Calculated maximum gap near the Fermi level, maximum shift of a host atom and outward shift of the neighbours for point defects in crystals that contain silicon

The maximum gap near the Fermi level, maximum shift of a host atom and outward shift of the neighbours of 7 point defects in crystals that contain silicon follow. They were calculated with GPAW, using PBEsol.

```
crystal    crystal structure                                             defect  max. gap near the Fermi level (eV)  max. shift of a host atom (Å)  mean outward shift of neighbours (Å)
Si11Ge                  P3m1                Si-on-Ge antisite, cell of 48 atoms                                0.26                           0.04                                   0.0
SiGe                      Cm  Si-on-Ge antisite (site 1 of 5), cell of 30 atoms                                0.42                           0.04                                   0.0
Si9Ge                    R3m                Si-on-Ge antisite, cell of 40 atoms                                0.45                           0.04                                   0.0
Si3Ge3N8                  Pm          N vacancy (site 3 of 8), cell of 27 atoms                                0.99                           0.15                                  −0.1
Hf2SiGeO8                I-4  Ge-on-Hf antisite (site 1 of 2), cell of 24 atoms                                2.07                           0.23                                   0.0
SiC                 wurtzite                 C-on-Si antisite, cell of 36 atoms                                2.12                           0.22                                  −0.2
Si5GeN8                   Pm  Ge-on-Si antisite (site 2 of 5), cell of 28 atoms                                3.92                           0.09                                   0.1
```

As a rule, the maximum shift of a host atom is larger where the maximum gap near the Fermi level is larger. The rule is not strict. An exception: the Ge-on-Si antisite in Si5GeN8 has a larger maximum gap near the Fermi level than the Ge-on-Hf antisite in Hf2SiGeO8 (3.92 eV against 2.07 eV). Its maximum shift of a host atom is smaller all the same (0.09 Å against 0.23 Å).